The change in volume per atom and distance to the site's neighbours of point defects in crystals that contain rhenium

The table below collects the change in volume per atom and distance to the site's neighbours of 6 point defects in crystals that contain rhenium, all of which were calculated with r2SCAN+D3(BJ) in VASP.

| crystal | crystal structure | defect | change in volume (%) | mean distance to neighbours (Å) |
|---|---|---|---|---|
| ReWMo2S8 | Pmm2 | In-doped, cell of 24 atoms | 2.76 | 2.529 |
| TaReMo2S8 | Pmm2 | N-doped, cell of 24 atoms | -0.85 | 2.000 |
| ReMo3S8 | Pmm2 | 3.12% As | 0.56 | 2.533 |
| NbReW2S8 | Pmm2 | Mo-doped, cell of 24 atoms | -0.12 | 2.412 |
| ReWMo2Se8 | Imm2 | 12.5% P | -4.02 | 2.409 |
| ReW2MoSe8 | Pmm2 | Cl-doped, cell of 24 atoms | -1.24 | 2.503 |

There is a general tendency for the distance to the site's neighbours to increase along with the change in volume per atom: a larger change in volume per atom usually goes together with a larger distance to the site's neighbours. In-doped ReWMo2S8 runs against this tendency: its change in volume per atom of 2.76 % is larger than that of ReMo3S8 with 3.12% As (0.56 %), yet its distance to the site's neighbours, 2.529 Å, is smaller than the 2.533 Å found for ReMo3S8 with 3.12% As.